This report covers 8 crystals that contain manganese. Their maximum atomic spin moment and density of states at the Fermi level were obtained from r2SCAN calculations carried out in VASP 6.6.1 and are given in the following table. The geometries were not relaxed in the present calculations. They had been relaxed earlier with PBE. Unlike the other columns, the mean atomic mass was not calculated but derived from the formula.

| crystal | structure | mean atomic mass (u) | max. spin moment of an atom (μB) | DOS at the Fermi level (states/eV per atom) |
|---|---|---|---|---|
| MnW | R-3m | 119 | 2.8 | 1.04 |
| MnW | Cmmm | 119 | 2.6 | 0.87 |
| GdMn2Sb2 | P-3m1 | 102 | 6.8 | 0.54 |
| Mn3Cu3Sn2 | P-6m2 | 74 | 3.7 | 0.64 |
| MnCd3O4 | Pm-3m | 57 | 4.6 | 0.07 |
| Mn2Fe3 | C2/m | 55 | 2.4 | 0.90 |
| Mn3CoNi2P3 | Amm2 | 48 | 3.3 | 0.59 |
| TiMn2BiO6 | R3 | 46 | 4.4 | 0.48 |

At the upper end of the range, MnW (R-3m) reaches a density of states at the Fermi level of 1.04 states/eV per atom. At the lower end stands MnCd3O4, with 0.07 states/eV per atom. Where the maximum atomic spin moment is larger, the density of states at the Fermi level is usually lower. One departure from the trend concerns MnW (R-3m) and MnW (Cmmm). With a maximum atomic spin moment of 2.8 μB, MnW (R-3m) lies above MnW (Cmmm) at 2.6 μB, but its density of states at the Fermi level, 1.04 states/eV per atom, is higher than that of MnW (Cmmm), 0.87 states/eV per atom.